**Calculated formation energy and volume per atom of crystals that contain calcium**

Below are 8 crystals that contain calcium with their formation energy and volume per atom, as calculated in Quantum ESPRESSO with PBEsol. The mean atomic mass is simply derived from the formula, so it does not depend on the calculations.

```
crystal             formation energy (eV/atom)  volume per atom (Å³)  mean atomic mass (u)
SrCa3 (Cu3Au type)                      0.0135                  43.2                  52.0
Ca2LaGeP (P4mm)                        -0.4525                  31.6                  64.5
Ca4Zr3HfTe12 (P-1)                     -1.0873                  29.7                 107.2
Ca2PCl (R-3m)                          -1.7181                  24.5                  36.6
CaBeSeS (P3m1)                         -1.0617                  22.5                  40.0
CaZr2PbO6 (P4mm)                       -2.9137                  14.2                  52.6
CaHfTiPbO6 (Pm)                        -2.8853                  13.0                  57.0
Ca2NiWO6 (Fm-3m)                       -2.2841                  11.6                  41.9
```

In terms of volume per atom, Ca2NiWO6 sits at the low end with 11.6 Å³ and SrCa3 at the high end with 43.2 Å³. There is a rough trend that the volume per atom is larger where the formation energy is higher. The trend breaks for Ca2NiWO6 and CaZr2PbO6. Ca2NiWO6 has a formation energy of -2.2841 eV/atom and CaZr2PbO6 one of -2.9137 eV/atom, yet the volume per atom is 11.6 Å³ for Ca2NiWO6 and 14.2 Å³ for CaZr2PbO6, so smaller for Ca2NiWO6. The mean volume per atom is 12.9 Å³ for the 3 crystals that contain oxygen and 30.3 Å³ for all other crystals in the table.